# Maximum atomic spin moment and band gap across crystals of space group R3

For this table we took 14 crystals of space group R3 and ran HSE06 calculations in the unnamed code to get their maximum atomic spin moment and band gap. The structures we used had already been relaxed with PBEsol, a different method from the one used here. Mean atomic mass was taken straight from the formula rather than from the calculations.

```
crystal     max. spin moment of an atom (μB)  mean atomic mass (u)  band gap (eV)
La2TiBiO6                               0.12                  63.1            1.5
ScFeBi2O6                               3.98                  61.5            3.5
Mn4SiGe3                                2.91                  58.2            0.0
Mn4Si3Ge                                2.65                  47.1            0.0
Al2RuBiO6                               0.60                  46.0            0.0
AlFe2BiO6                               3.89                  44.4            0.0
Al2FeBiO6                               4.04                  41.5            2.7
VAl2BiO6                                1.59                  41.0            0.0
TiAl2BiO6                               0.71                  40.7            0.0
Mn2FeAgO6                               3.89                  37.0            1.4
Ni3SeO6                                 1.70                  35.1            1.7
ScCrFeCoO6                              4.00                  30.8            3.1
Sc2FeCoO6                               4.00                  30.1            3.7
LiMn2FeO6                               3.90                  26.9            3.2
```

Crystals whose band gap was larger usually had a maximum atomic spin moment that was larger as well, with some exceptions. An exception we marked was La2TiBiO6. Its band gap of 1.5 eV was larger than the 0.0 eV of Mn4SiGe3, but its maximum atomic spin moment of 0.12 μB came out smaller than the 2.91 μB of Mn4SiGe3. Likewise, when we put Ni3SeO6 next to AlFe2BiO6, Ni3SeO6 had the larger band gap at 1.7 eV compared with 0.0 eV, but for maximum atomic spin moment it was the other way round from what the trend suggested, with 1.70 μB for Ni3SeO6 being smaller than 3.89 μB for AlFe2BiO6. We grouped together the 7 crystals that contain iron. Their maximum atomic spin moment averaged 3.96 μB, while the other crystals averaged 1.47 μB.